The table below lists the density of states near the Fermi level and mean nearest-neighbour distance of 10 films with (001) faces, which I calculated with PBE in the unnamed plane-wave code.

```
crystal        crystal structure                     film  DOS within 0.2 eV of the Fermi level (states/eV per atom)  mean nearest-neighbour distance (Å)
Hf2Nb3C5(001)                  –  11 Å, Hf at the surface                                                       0.31                               2.2078
Ni2RuSi6(001)               Immm                   11.7 Å                                                       0.42                               2.3711
AlCu(001)                   C2/m                    4.3 Å                                                       0.41                               2.4344
Pd2SiGe(001)                P2_1                   10.7 Å                                                       0.29                               2.4527
GaPt(001)                      –   8 Å, Pt at the surface                                                       0.32                               2.5655
Al5GaCo(001)                   –  13 Å, Ga at the surface                                                       0.45                               2.6030
Cu2Sb(001)                P4/nmm                   12.3 Å                                                       0.40                               2.6119
Al6Co(001)                  C2/m                    6.3 Å                                                       0.53                               2.6339
WMo(001)                       –   9 Å, Mo at the surface                                                       0.83                               2.6789
TaW2(001)                   Fmmm                   13.6 Å                                                       0.63                               2.7363
```

As a rule, though with some exceptions, I find a larger mean nearest-neighbour distance for crystals whose density of states near the Fermi level is higher. This does not hold for Ni2RuSi6(001) and GaPt(001). Although the density of states near the Fermi level of Ni2RuSi6(001) is higher (0.42 states/eV per atom compared with 0.32 states/eV per atom), its mean nearest-neighbour distance of 2.3711 Å is smaller than the 2.5655 Å of GaPt(001). In this set, the mean nearest-neighbour distance is largest for TaW2(001) and smallest for Hf2Nb3C5(001).